The table lists band gap, electron affinity and ionisation energy for 9 films with (11-20) faces. All values were calculated with HSEsol in VASP 6.6.1. The structures used here come from a relaxation with r2SCAN. That step came first.

```
crystal            crystal structure             film  band gap (eV)  electron affinity (eV)  ionisation energy (eV)
NaBeAs(11-20)               P6_3/mmc            3.8 Å          2.313                     2.3                     4.6
RbPb2AsBr2(11-20)              P-6m2            6.4 Å          1.067                     3.8                     4.9
Si3Sn(11-20)                    P3m1  8.0 Å, H-capped          2.086                     3.1                     5.2
AlGeP(11-20)                    P3m1            9.8 Å          0.808                     4.6                     5.4
InN(11-20)                  wurtzite            5.4 Å          1.185                     4.7                     5.9
ZnHgTeSe(11-20)                  R3m            4.3 Å          2.378                     3.6                     6.0
Al3As2P(11-20)                  P3m1            4.0 Å          2.824                     3.5                     6.3
ScInO3(11-20)                    R3c           10.8 Å          3.407                     4.2                     7.6
RbSbF6(11-20)                    R-3            7.7 Å          7.727                     3.8                    11.5
```

Sorted by ionisation energy, the crystals show a mostly rising band gap. A crystal with a higher ionisation energy usually has a larger band gap. Compare AlGeP(11-20) and NaBeAs(11-20). For AlGeP(11-20), the ionisation energy is 5.4 eV, for NaBeAs(11-20) it is 4.6 eV. So the ionisation energy of AlGeP(11-20) is higher. But the band gap of AlGeP(11-20), 0.808 eV, is smaller than that of NaBeAs(11-20), 2.313 eV. The band gap is largest for RbSbF6(11-20) (7.727 eV) and smallest for AlGeP(11-20) (0.808 eV).